## A table of selenium-doped crystals and their density of states near the Fermi level and distance to the site's neighbours

Here are 9 selenium-doped crystals with their density of states near the Fermi level and distance to the site's neighbours. None of these numbers were measured. They come from PBE+D3(BJ) calculations run in GPAW.

| crystal | crystal structure | defect | DOS within 0.4 eV of the Fermi level (states/eV per atom) | mean distance to neighbours (Å) |
|---|---|---|---|---|
| W2SnS6 | P3m1 | Se-doped, cell of 36 atoms | 0.088 | 2.560 |
| HfSiTe | P4/nmm | Se-doped, cell of 24 atoms | 0.182 | 2.744 |
| Sn2TeS3 | P3m1 | Se-doped, cell of 24 atoms | 0.209 | 2.695 |
| ReMoTeS3 | P3m1 | Se-doped, cell of 24 atoms | 0.249 | 2.560 |
| TaS2 | CdI2 type | Se-doped, cell of 27 atoms | 0.435 | 2.588 |
| VInP2I2 | P-6m2 | Se-doped, cell of 24 atoms | 0.534 | 2.698 |
| VPBr | P6_3mc | Se-doped, cell of 24 atoms | 0.632 | 2.509 |
| Ru2I3Br3 | Amm2 | Se-doped, cell of 32 atoms | 0.696 | 2.346 |
| CuIBr | P-4m2 | Se-doped, cell of 24 atoms | 0.951 | 2.306 |

There is a clear trend. A larger distance to the site's neighbours tends to come with a lower density of states near the Fermi level. A few crystals may break it. Se-doped VInP2I2 and Se-doped W2SnS6 go against the trend. The distance to the site's neighbours is 2.698 Å for Se-doped VInP2I2 and 2.560 Å for Se-doped W2SnS6. But the density of states near the Fermi level is 0.534 states/eV per atom for Se-doped VInP2I2 and 0.088 states/eV per atom for Se-doped W2SnS6, so it is higher for Se-doped VInP2I2. The density of states near the Fermi level ranges from 0.088 states/eV per atom for Se-doped W2SnS6 up to 0.951 states/eV per atom for Se-doped CuIBr. On average, the density of states near the Fermi level is 0.760 states/eV per atom for the 3 crystals that contain bromine, and 0.283 states/eV per atom for the others.